# Calculated density of states near the Fermi level, elastic constant C11 and elastic constant C44 for crystals that contain platinum

Using VASP with r2SCAN, we calculated the density of states near the Fermi level, elastic constant C11 and elastic constant C44 for 6 crystals that contain platinum. The table shows what came out.

| crystal | structure | DOS within 0.2 eV of the Fermi level (states/eV per atom) | C11 (GPa) | C44 (GPa) |
|---|---|---|---|---|
| CuPtSb | half-Heusler | 0.4 | 138 | 16 |
| PtS | rock salt | 0.5 | 284 | 22 |
| PtPb | NiAs type | 0.5 | 137 | 37 |
| Pt3Ge | Cu3Au type | 0.4 | 287 | 59 |
| ThPt2 | cubic Laves | 0.8 | 264 | 84 |
| Pt3Ru | Cu3Au type | 1.5 | 396 | 138 |

Crystals with a higher elastic constant C44 mostly have a higher density of states near the Fermi level as well. The tendency does not hold everywhere. Compare Pt3Ge and PtS: the elastic constant C44 is 59 GPa for Pt3Ge and 22 GPa for PtS, while the density of states near the Fermi level is 0.4 states/eV per atom for Pt3Ge and 0.5 states/eV per atom for PtS, so the density of states near the Fermi level of Pt3Ge is lower.